This memo covers 6 crystals that contain magnesium. Their Poisson's ratio and formation energy come from PBEsol calculations run in GPAW and are given in the table that follows. The mean atomic mass in the table is not a calculated result. It follows directly from the formula.

```
crystal     structure  Poisson's ratio  mean atomic mass (u)  formation energy (eV/atom)
NaMgF3           Cmcm           0.2873                 20.86                     −3.1969
Na2MgSe2         Ibam           0.3289                 45.65                     −1.1183
MgCd2SeS2        P3m1           0.3613                 65.37                     −0.8534
Mg6BiAs3           Cm           0.3202                 57.96                     −0.4902
Mg6SiGeSn        Imm2           0.1949                 40.58                     −0.2071
Mg3Ni      Cu3Au type           0.2796                 32.90                      0.0300
```

In most rows, a higher mean atomic mass is paired with a higher Poisson's ratio. Treat this as a tendency, not a rule. A counterexample: Mg6SiGeSn (mean atomic mass 40.58 u, Poisson's ratio 0.1949) and NaMgF3 (mean atomic mass 20.86 u, Poisson's ratio 0.2873). The mean atomic mass of Mg6SiGeSn is higher, yet its Poisson's ratio is lower. The highest Poisson's ratio in the table belongs to MgCd2SeS2, and the lowest Poisson's ratio belongs to Mg6SiGeSn.